# Nickel-doped crystals that contain iron and their calculated substitution energy and change in volume per atom

For 8 nickel-doped crystals that contain iron, we calculated the substitution energy and change in volume per atom with PET-OMat-S, using UPET, and collect the results in the following table.

```
crystal,crystal structure,defect,substitution energy (eV),change in volume (%)
LiFeP,P4/nmm,"Ni-doped, cell of 24 atoms",-0.15,-0.26
FeGe2,I4/mcm,"Ni-doped, cell of 24 atoms",-0.01,-0.11
FePd3,Cu3Au type,"Ni-doped, cell of 32 atoms",0.47,-0.36
BaAl9Fe2,P6/mmm,"Ni-doped, cell of 24 atoms",-0.83,-0.53
Fe,bcc,"Ni-doped, cell of 32 atoms",0.10,0.42
MnFeCo6,Pmm2,"Ni-doped, cell of 32 atoms",-0.01,0.18
LuFe2,cubic Laves,"Ni-doped, cell of 24 atoms",-0.40,0.49
Fe5SiB2,I4/mcm,"Ni-doped, cell of 32 atoms",0.21,-0.08
```

The change in volume per atom does not follow the substitution energy in any obvious way here. The largest change in volume per atom in the table belongs to Ni-doped LuFe2, with 0.49 %, and the smallest change in volume per atom to Ni-doped BaAl9Fe2, with −0.53 %.

Defect energies are for neutral defects, with atoms exchanged with the pure elements.